## Computed values for crystals that contain strontium: volume per atom, net spin moment per atom and density

What follows is a table of 11 crystals that contain strontium. The volume per atom, net spin moment per atom and density given for each were calculated in GPAW with PBE.

| crystal | structure | volume per atom (Å³) | net moment per atom (μB) | density (g/cm³) |
|---|---|---|---|---|
| Sr2ZrVS6 | P-3m1 | 23.0 | 0.061 | 3.674 |
| SrCr2As2 | I4/mmm | 20.2 | 0.000 | 5.617 |
| Sr2RuSnO6 | Fm-3m | 13.2 | 0.203 | 6.196 |
| Sr2NbRuO6 | P4/mmm | 12.9 | 0.118 | 5.983 |
| SrFeNO2 | P4/mmm | 11.5 | 0.435 | 5.449 |
| Sr2NbFeO6 | P4/mmm | 12.8 | 0.388 | 5.452 |
| SrMnFeBiO6 | R3 | 12.1 | 0.800 | 6.930 |
| SrFeC2N | P4/mmm | 12.7 | 0.165 | 4.762 |
| BaSr2Ru3O9 | Cmmm | 12.7 | 0.363 | 6.625 |
| SrScMnFeO6 | R3 | 11.4 | 0.800 | 4.942 |
| SrVO3 | cubic perovskite | 11.6 | 0.070 | 5.336 |

For SrFeNO2 the volume per atom is 11.5 Å³, for SrScMnFeO6 it is 11.4 Å³, hardly different. The net spin moment per atom of the two, 0.435 μB and 0.800 μB, differs clearly. On the whole, the net spin moment per atom is smaller where the volume per atom is larger. This is a tendency, not a strict law. Compare Sr2NbFeO6 with SrVO3. The volume per atom is 12.8 Å³ for Sr2NbFeO6 and 11.6 Å³ for SrVO3, so that of Sr2NbFeO6 is larger. Even so, the net spin moment per atom of Sr2NbFeO6, 0.388 μB, is larger than that of SrVO3, 0.070 μB.

These calculations do not tell us whether every crystal listed can be made. Some of them have so far existed only on paper.